### Crystals of space group F-43m that contain silicon: mean nearest-neighbour distance and density from calculations

What you see in the table are the mean nearest-neighbour distance and density of 10 crystals of space group F-43m that contain silicon, calculated with SevenNet-l3i5 using SevenNet. The column with the mean atomic mass needs no calculation at all. You can read it off the formula.

| crystal | mean nearest-neighbour distance (Å) | density (g/cm³) | mean atomic mass (u) |
|---|---|---|---|
| TiSiO4 | 1.664 | 1.85 | 23 |
| ZrSiO4 | 1.691 | 2.11 | 31 |
| CsKSiF6 | 2.034 | 3.13 | 35 |
| HfSiO4 | 1.684 | 3.20 | 45 |
| SiPbO4 | 1.690 | 3.30 | 50 |
| Zn4SiSnO8 | 1.901 | 5.73 | 38 |
| Mn2CoSi | 2.437 | 7.33 | 49 |
| Fe2NiSi | 2.429 | 7.47 | 50 |
| Mn2RuSi | 2.509 | 8.17 | 60 |
| ZnCoRuSi | 2.521 | 8.53 | 63 |

Of all the crystals here, ZnCoRuSi has the largest mean nearest-neighbour distance, at 2.521 Å, and TiSiO4 has the smallest, at 1.664 Å. In general, a higher density comes with a larger mean nearest-neighbour distance in this table, with some exceptions.

HfSiO4 and ZrSiO4 go against the trend. HfSiO4 has the higher density of the two (3.20 g/cm³ versus 2.11 g/cm³), but its mean nearest-neighbour distance of 1.684 Å is smaller than the 1.691 Å we get for ZrSiO4. The mean nearest-neighbour distance in TiSiO4 1.664 Å, ZrSiO4 1.691 Å, HfSiO4 1.684 Å, where one element steps down its group, neither increases nor decreases throughout.